Crystals of space group P4mm: maximum atomic spin moment and density of states near the Fermi level

The calculations used LDA as implemented in CP2K 2026.2. They were carried out for 8 crystals of space group P4mm. The table gives the resulting maximum atomic spin moment and density of states near the Fermi level. Before these calculations, all structures were relaxed with PBE. The mean atomic mass depends only on the formula. It is not an output of the calculations.

| crystal | max. spin moment of an atom (μB) | DOS within 0.2 eV of the Fermi level (states/eV per atom) | mean atomic mass (u) |
|---|---|---|---|
| Mn2Al2GaGe | 2.2 | 0.36 | 51.0 |
| TiAlNiCu | 0.0 | 0.93 | 49.3 |
| Mn3GaFe3Ge | 2.3 | 0.93 | 59.3 |
| V2SeI2O | 1.6 | 0.99 | 75.1 |
| VBiO3 | 1.8 | 0.46 | 61.6 |
| Sc2V2SiGe | 0.0 | 1.13 | 48.8 |
| MnBiO3 | 3.8 | 0.16 | 62.4 |
| Co2SeI2O | 1.0 | 0.94 | 77.8 |

The table shows a tendency. A larger maximum atomic spin moment usually comes with a lower density of states near the Fermi level. An exception appears with V2SeI2O and TiAlNiCu. With 1.6 μB, V2SeI2O has the larger maximum atomic spin moment, while TiAlNiCu has 0.0 μB. The density of states near the Fermi level of V2SeI2O, 0.99 states/eV per atom, is higher than the 0.93 states/eV per atom of TiAlNiCu. Split the table into the 3 crystals that contain manganese and the others. The mean maximum atomic spin moment is 2.8 μB in the first group. It is 0.9 μB in the second.